**Density of states near the Fermi level and Fermi velocity for a set of crystals of two elements**

For 7 crystals of two elements, the table gives the density of states near the Fermi level and Fermi velocity. The calculations used PBE+SOC as implemented in FLEUR MaX-R8.1. The crystal structures had been relaxed beforehand with PBE. Unlike the other columns, the mean atomic mass comes from the formula, not from the calculations.

```
crystal               mean atomic mass (u)  DOS within 0.2 eV of the Fermi level (states/eV per atom)  mean Fermi velocity (×10⁵ m/s)
HfN (rock salt)                       96.2                                                       0.31                           10.66
Al3Ag (C2/m)                          47.2                                                       0.35                           11.10
PtSn2 (fluorite)                     144.2                                                       0.38                            8.21
Al2Pt (antifluorite)                  83.0                                                       0.40                            9.45
In2Pt (antifluorite)                 141.6                                                       0.40                           10.44
Ga2Pt (antifluorite)                 111.5                                                       0.42                            9.34
ScGe (Cmcm)                           58.8                                                       0.52                            4.34
```

In general, a higher Fermi velocity goes with a lower density of states near the Fermi level, with some exceptions. For Al2Pt and PtSn2 the order is not as expected. Al2Pt has a higher Fermi velocity (9.45 ×10⁵ m/s against 8.21 ×10⁵ m/s) and a higher density of states near the Fermi level (0.40 states/eV per atom against 0.38 states/eV per atom). Going down the group, the Fermi velocity changes without a consistent direction: Al2Pt 9.45 ×10⁵ m/s, Ga2Pt 9.34 ×10⁵ m/s, In2Pt 10.44 ×10⁵ m/s.